Here are 16 crystals of space group Amm2. Their estimated Vickers hardness, longitudinal speed of sound and Poisson's ratio were calculated with PBEsol in the unnamed plane-wave code.

| crystal | estimated Vickers hardness (GPa) | longitudinal speed of sound (km/s) | Poisson's ratio |
|---|---|---|---|
| In4As3P | 4.1 | 4.18 | 0.2981 |
| In4AsP3 | 4.7 | 4.58 | 0.2924 |
| GaIn3SbAs3 | 3.9 | 3.95 | 0.2904 |
| GaIn3As4 | 4.3 | 4.17 | 0.2878 |
| Al2In2SbP3 | 5.0 | 5.15 | 0.2878 |
| GaIn3As3P | 4.5 | 4.34 | 0.2869 |
| GaIn3As2P2 | 4.8 | 4.53 | 0.2855 |
| Al2In2SbAs3 | 4.4 | 4.47 | 0.2852 |
| Al4AsP3 | 6.7 | 7.22 | 0.2743 |
| Al4As3P | 6.2 | 6.20 | 0.2703 |
| AlGa2InSb4 | 4.0 | 4.00 | 0.2700 |
| Al10GaInAs12 | 5.8 | 5.50 | 0.2687 |
| Al2Ga2SbAs3 | 5.5 | 4.94 | 0.2615 |
| AlInB2P4 | 9.6 | 7.32 | 0.2540 |
| Ga4As3P | 6.9 | 5.15 | 0.2418 |
| Ga4AsP3 | 7.6 | 5.75 | 0.2417 |

Crystals with a higher Poisson's ratio mostly have a lower estimated Vickers hardness. Al2In2SbP3 and AlGa2InSb4 go against this: Al2In2SbP3 has the higher Poisson's ratio (0.2878 vs 0.2700), yet its estimated Vickers hardness is higher (5.0 GPa vs 4.0 GPa). The Poisson's ratio averages 0.2824 over the 11 crystals that contain indium and 0.2579 over the rest. In4As3P has the highest Poisson's ratio (0.2981), Ga4AsP3 the lowest (0.2417).